Maximum zone-centre phonon frequency without LO shift, elastic constant C11, mean nearest-neighbour distance and longitudinal speed of sound of crystals of three elements

The maximum zone-centre phonon frequency without LO shift, elastic constant C11, mean nearest-neighbour distance and longitudinal speed of sound shown here were calculated for 11 crystals of three elements with UPET at the PET-MAD-S 1.6 level.

```
crystal           max. phonon at Γ, no LO shift (cm⁻¹)  C11 (GPa)  mean nearest-neighbour distance (Å)  longitudinal speed of sound (km/s)
Si3Ge3N8 (R3)                                    917.6     458.34                                 1.76                               9.428
BaPH (R3m)                                      2156.8      67.19                                 1.91                               4.115
Al4PN3 (P3m1)                                    773.8     243.78                                 1.94                               9.264
V2Pb2O7 (Fd-3m)                                  649.9     241.16                                 1.99                               5.380
Si2CN (R-3m)                                     675.5     523.72                                 2.04                              10.348
ZrWC (P3m1)                                      612.6     383.02                                 2.19                               5.065
NaAgF2 (P3m1)                                    379.3      73.60                                 2.34                               3.717
AlInP2 (P-4m2)                                   406.9     129.61                                 2.43                               5.733
MgHgS2 (P3m1)                                    327.2      78.72                                 2.49                               3.980
Al3SbAs2 (I-4m2)                                 368.6     112.52                                 2.51                               5.262
BaSrCl4 (P4/mmm)                                 205.6      52.90                                 3.07                               4.018
```

A higher longitudinal speed of sound tends to come with a higher elastic constant C11. Compare AlInP2 and ZrWC. With 5.733 km/s, the longitudinal speed of sound of AlInP2 is higher than the 5.065 km/s of ZrWC, yet its elastic constant C11, 129.61 GPa, is lower than 383.02 GPa.